This table collects 12 crystals that contain gallium. Their volume per atom and formation energy were calculated with VASP 6.6.1 at the PBE+D3(BJ) level.

```
crystal         structure  volume per atom (Å³)  formation energy (eV/atom)
AlGa2B3P6            P3m1                  16.2                      0.0964
AlGa2B3As3N3        P-62m                  15.7                      0.0567
GaCuSb2Te5           P3m1                  26.9                     −0.1053
NbGaP2I2             P2/m                  24.0                     −0.1709
AlGaBN3            P6_3mc                  13.4                     −0.1752
Ga5In3Te2Se2S4       P3m1                  25.9                     −0.4719
Ga3InSe4               P1                  23.9                     −0.4766
AlGaIn2Se6             Cm                  26.7                     −0.5546
Al2GaSe2S              Cm                  23.5                     −0.6913
K2Ga2SeS3            P3m1                  25.3                     −0.7636
ZnGa2S4             P-42m                  20.4                     −0.8204
Ga4O3              P2_1/m                  13.3                     −1.1025
```

For these crystals, volume per atom and formation energy vary largely independently of each other. The volume per atom spans from 13.3 Å³ for Ga4O3 up to 26.9 Å³ for GaCuSb2Te5. With a volume per atom of 13.4 Å³ for AlGaBN3 and 13.3 Å³ for Ga4O3, the two are almost equal in volume per atom. Their formation energy values, −0.1752 eV/atom and −1.1025 eV/atom, are not. These calculations cover properties, not whether a crystal can be made, and some of the crystals listed are purely hypothetical.